**Volume per atom, bulk modulus and maximum zone-centre phonon frequency without LO shift of crystals of space group R3m**

Here are 14 crystals of space group R3m. We calculated their volume per atom, bulk modulus and maximum zone-centre phonon frequency without LO shift with PET-OMat-S, using UPET. Everything is calculated except the mean atomic mass. That one you read off the formula.

```
crystal     volume per atom (Å³)  bulk modulus (GPa)  max. phonon at Γ, no LO shift (cm⁻¹)  mean atomic mass (u)
Hg5Te2S3                  30.868                  40                                251.11                   135
Zn2AuIrGe2                18.498                  95                                184.23                   111
Mn2NiPdSb2                18.660                 106                                220.84                    86
Ta3VWC5                   10.672                 319                                656.06                    84
MgCd3HgS5                 25.691                  53                                350.00                    72
BeHgS2                    20.061                  63                                581.01                    68
TiWCN                     10.200                 292                                702.59                    64
MgCu3HgS5                 20.222                  67                                365.35                    58
Zn4SnS5                   21.462                  61                                342.83                    54
YSc2In2N5                 12.744                 169                                596.68                    48
HfTi3C3N                  10.661                 248                                690.64                    47
Al2CoCu                   13.347                 115                                358.70                    44
InBPN                     14.114                 122                                947.28                    43
Al5As3P2                  22.441                  73                                439.33                    42
```

Which crystal has the highest bulk modulus? That's Ta3VWC5, at 319 GPa. The lowest belongs to Hg5Te2S3, at 40 GPa. Put the volume per atom next to the bulk modulus. Mostly, when one goes up, the other goes down.

But look at Al5As3P2 and BeHgS2. Al5As3P2 has the larger volume per atom, 22.441 Å³ against 20.061 Å³. Yet its bulk modulus is higher: 73 GPa against 63 GPa. Now group them. Crystals that contain carbon: 3 of them, mean bulk modulus 286 GPa. All the others: mean bulk modulus 88 GPa.